We calculated shear modulus and refractive index for 11 crystals that contain sodium with PBE, running VASP. The values follow.

```
crystal,structure,shear modulus (GPa),long-wavelength refractive index
Na2LiRh3O6,C2/m,60,2.632
NaLi2Rh3O6,C2/m,54,2.670
NaTiAgWO6,R3,29,2.537
Na2Sn2O3,R-3m,22,2.313
NaLiSiH6,F-43m,21,1.833
NaScPBr,R3m,19,2.557
NaLiSc2F8,P2/m,17,1.558
KNaLi2Se2,P4mm,14,2.074
Na3SbSe2S2,Fmm2,8,2.286
NaCu3SO,R3m,5,2.278
Na3LiBrCl3,R3m,4,1.493
```

Broadly, refractive index rises with shear modulus. NaLiSiH6 and Na3SbSe2S2 go against this tendency. The shear modulus of NaLiSiH6 is 21 GPa and that of Na3SbSe2S2 is 8 GPa, but the refractive index of NaLiSiH6, 1.833, is lower than that of Na3SbSe2S2, 2.286.

Mean refractive index: 2.486 for the 5 crystals that contain oxygen, 1.967 for the others. The refractive index is highest for NaLi2Rh3O6 and lowest for Na3LiBrCl3.